# Tabulated change in volume per atom and distance to the site's neighbours for point defects in crystals that contain chlorine

The change in volume per atom and distance to the site's neighbours of 6 point defects in crystals that contain chlorine were calculated with CHGNet 0.3.0+D3(BJ) by means of the chgnet package. The values are reported in the table below.

```
crystal   crystal structure                                                                defect  change in volume (%)  mean distance to neighbours (Å)
NbCl3O              P-42_1m                                                                 25% N                -0.297                           1.8852
CaMgCl4                C2/m                                             O-doped, cell of 36 atoms                -1.820                           2.0021
ZnCd2Cl6              P-3m1                                                                25% Ga                -2.849                           2.5563
ScCl3                   R-3  Se-doped, +1.5% biaxial strain in the (0001) plane, cell of 32 atoms                -0.642                           2.5829
CaCdPCl                Pmm2                                                               12.5% S                -0.628                           2.6416
BaClF                P4/nmm                                             S-doped, cell of 24 atoms                -0.344                           3.3047
```

The values of the change in volume per atom are scattered without apparent order when they are set against the distance to the site's neighbours. The largest change in volume per atom in the table is found for NbCl3O with 25% N (-0.297 %), and the smallest change in volume per atom for ZnCd2Cl6 with 25% Ga (-2.849 %).